Using GPAW at the PBE level, we calculated the formation energy, density and mean nearest-neighbour distance of 10 crystals that contain iridium. The table summarizes the results.

```
crystal              formation energy (eV/atom)  density (g/cm³)  mean nearest-neighbour distance (Å)
Al4CuIr (P4/mmm)                          -0.34              5.9                               2.5623
TiTa2Co8Ir (Cm)                           -0.28             12.1                               2.5499
Al5CuIr (P-6m2)                           -0.19              6.1                               2.6498
Ni3IrSi4 (Pm)                             -0.54              7.7                               2.3250
Sr2TiIrS6 (I4/m)                          -1.17              4.8                               2.5127
MgZrIr6Si4 (P6/mmm)                       -0.56             12.0                               2.5442
Cu2Ir (CdI2 type)                          0.07             13.5                               2.5878
Pt2Ir (Immm)                               0.10             21.2                               2.7550
Ir2Ru (CdI2 type)                         -0.02             18.9                               2.6953
Ni2Pt2IrSi4 (P3m1)                        -0.32              9.9                               2.3695
```

Among these crystals, the mean nearest-neighbour distance of Pt2Ir is largest, at 2.7550 Å. That of Ni3IrSi4 is smallest, at 2.3250 Å. A larger mean nearest-neighbour distance mostly goes with a higher formation energy. The trend does not hold for Sr2TiIrS6 and Ni3IrSi4. Although the mean nearest-neighbour distance of Sr2TiIrS6 is larger (2.5127 Å versus 2.3250 Å), its formation energy, -1.17 eV/atom, is lower than that of Ni3IrSi4, -0.54 eV/atom.

The calculations leave open whether every crystal listed can be made. A number of them have not been realised outside computation.